## Calculated values for films that contain tungsten: work function and density of states near the Fermi level

For 14 films that contain tungsten, the work function and density of states near the Fermi level were computed with the unnamed code using r2SCAN. The values are collected in the table below. Geometries were taken from an earlier relaxation with PBEsol.

| crystal | crystal structure | film | work function (eV) | DOS within 0.2 eV of the Fermi level (states/eV per atom) |
|---|---|---|---|---|
| TaWN2(010) | Cm | 7.6 Å | 3.9 | 0.3 |
| W2CO(11-20) | P3m1 | 8.8 Å | 4.6 | 0.3 |
| VWO4(100) | Cmmm | 13.2 Å | 4.7 | 0.3 |
| Nb2VWO8(010) | Cmm2 | 6.8 Å | 5.0 | 0.3 |
| Zr3TiW2C6(11-20) | – | 9 Å, Ti at the surface | 3.1 | 0.3 |
| RuWO4(010) | Cmmm | 10.2 Å | 5.2 | 0.4 |
| TaNb2WO8(010) | Cmm2 | 7.0 Å | 5.0 | 0.4 |
| ZrWC2(11-20) | – | 9 Å, W at the surface | 3.9 | 0.5 |
| WGeSn(100) | C2/m | 17.3 Å | 4.5 | 0.5 |
| W6Mo(110) | C2/m | 13.0 Å | 4.6 | 0.6 |
| TaW6(001) | C2/m | 7.0 Å | 4.1 | 0.7 |
| VCo2WSi2(010) | Pmc2_1 | 6.8 Å | 4.6 | 1.0 |
| Ti2Ta3W5(100) | – | 8 Å, Ti at the surface | 3.7 | 1.1 |
| Ta3W5Mo2(100) | – | 8 Å, Mo at the surface | 4.0 | 1.2 |

The density of states near the Fermi level gives little indication of the work function here. Within this set, RuWO4(010) shows the largest work function and Zr3TiW2C6(11-20) the smallest. A mean work function of 4.9 eV holds for the 5 crystals that contain oxygen, and one of 4.0 eV for all other entries.